**Computed minimum direct gaps for crystals of space group R-3m**

Calculation setup: RPBE, code VASP. The table gives minimum direct gaps for 11 crystals of space group R-3m. All calculations use structures relaxed previously with PBEsol. Mean atomic mass is fixed by composition and is listed for reference, not as a result.

\begin{tabular}{lrr}
\hline
crystal & minimum direct gap (eV) & mean atomic mass (u) \\
\hline
MgSiN2 & 5.3 & 20.1 \\
ScAlN2 & 2.6 & 25.0 \\
YSc2Al2N5 & 1.5 & 30.3 \\
YSc2Ga2N5 & 1.6 & 38.8 \\
YSc2In2N5 & 1.9 & 47.8 \\
Ge2TeSe & 0.2 & 88.0 \\
Ba10Br4N5Cl & 1.1 & 89.9 \\
Ba10P5Br4Cl & 1.3 & 94.2 \\
Ba10As5Br4Cl & 1.2 & 105.1 \\
CdPbSe2 & 0.8 & 119.4 \\
Pb2TeSe & 0.6 & 155.2 \\
\hline
\end{tabular}

Mean atomic mass and minimum direct gap run against each other here: a higher mean atomic mass mostly comes with a smaller minimum direct gap. Compare Ba10As5Br4Cl with Ge2TeSe: mean atomic mass 105.1 u against 88.0 u, so Ba10As5Br4Cl has the higher mean atomic mass. Its minimum direct gap, 1.2 eV, is still larger than the 0.2 eV of Ge2TeSe. The minimum direct gap of MgSiN2 is the largest in the set (5.3 eV), and that of Ge2TeSe is the smallest (0.2 eV).